### Effective electron mass and band gap calculated for crystals of three elements

For this part of the report, 12 crystals of three elements were calculated with rev-vdW-DF2 in CP2K 2026.2, and their effective electron mass and band gap are given in the table. The crystal structures used here had been relaxed beforehand with r2SCAN+D3(BJ). The mean atomic mass was not calculated in the runs. It was worked out from the chemical formula.

| crystal | electron mass (mₑ) | band gap (eV) | mean atomic mass (u) |
|---|---|---|---|
| TiGeTe6 (C2/m) | 0.1 | 0.319 | 110.76 |
| AlB7P8 (Fmm2) | 0.3 | 0.593 | 21.90 |
| AlBN2 (Pmm2) | 0.5 | 2.535 | 16.45 |
| Mo2TeS3 (Cm) | 0.6 | 0.682 | 69.28 |
| MoTeSe (P6_3mc) | 0.5 | 0.656 | 100.84 |
| Ge2H2O3 (R-3) | 0.9 | 4.327 | 27.90 |
| Si2H2O3 (R-3) | 1.2 | 6.233 | 15.17 |
| AlB7N8 (Fmm2) | 0.9 | 3.638 | 13.42 |
| Sn2SeS3 (P3m1) | 0.3 | 0.679 | 68.76 |
| Hf2Se3S (P3m1) | 0.5 | 0.476 | 104.33 |
| HfSeS (P2_1/m) | 0.7 | 0.752 | 96.51 |
| HfPtS4 (P2/m) | 0.4 | 0.786 | 83.64 |

At the top end, the effective electron mass of Si2H2O3 was 1.2 mₑ. At the bottom end was TiGeTe6, with an effective electron mass of 0.1 mₑ. When the crystals were compared, those with a larger effective electron mass mostly also had a larger band gap. The trend was broken by Hf2Se3S and Sn2SeS3: although the effective electron mass of Hf2Se3S (0.5 mₑ) was larger than that of Sn2SeS3 (0.3 mₑ), its band gap (0.476 eV) was smaller than that of Sn2SeS3 (0.679 eV). A second departure from the tendency appeared for Mo2TeS3 against AlBN2. The larger effective electron mass belonged to Mo2TeS3 (0.6 mₑ, compared with 0.5 mₑ for AlBN2), but the band gap we calculated for Mo2TeS3 (0.682 eV) is smaller than that for AlBN2 (2.535 eV).